A table of elastic constant C44, longitudinal speed of sound and elastic constant C33 for crystals that contain germanium

Below are the elastic constant C44, longitudinal speed of sound and elastic constant C33 of 11 crystals that contain germanium. Each value comes from a PBEsol calculation carried out in the unnamed code.

| crystal | C44 (GPa) | longitudinal speed of sound (km/s) | C33 (GPa) |
|---|---|---|---|
| ZnCu2GeSe4 (I-4) | 40.36 | 4.398 | 93.67 |
| Mg2GeSnAs4 (I-4) | 32.89 | 4.432 | 67.99 |
| SiGe (NiAs type) | 42.11 | 5.088 | 143.42 |
| Ge3C (P-3m1) | 45.57 | 5.122 | 229.30 |
| Si2Ge3C (P3m1) | 49.40 | 5.862 | 221.23 |
| Ti3NbGe2 (I4mm) | 70.02 | 5.965 | 311.92 |
| Zn4SiGeO8 (I-4) | 61.58 | 6.093 | 166.61 |
| SrAl2Ge2O8 (P-3) | 28.35 | 6.097 | 127.43 |
| Ru4Si3Ge (R3) | 96.35 | 6.394 | 398.72 |
| Ge3Sn3N8 (R-3m) | 103.02 | 7.076 | 428.88 |
| MgGeN2 (I-42d) | 134.52 | 7.687 | 175.93 |

The elastic constant C44 and the longitudinal speed of sound largely go together: a higher elastic constant C44 usually comes with a higher longitudinal speed of sound. Not every pair fits, however. Compared with SrAl2Ge2O8, Ge3C has the higher elastic constant C44, 45.57 GPa against 28.35 GPa, and still its longitudinal speed of sound of 5.122 km/s is lower than the 6.097 km/s of SrAl2Ge2O8. At 7.687 km/s, the longitudinal speed of sound of MgGeN2 is the highest in the table. At the other end stands ZnCu2GeSe4, whose longitudinal speed of sound of 4.398 km/s is the lowest.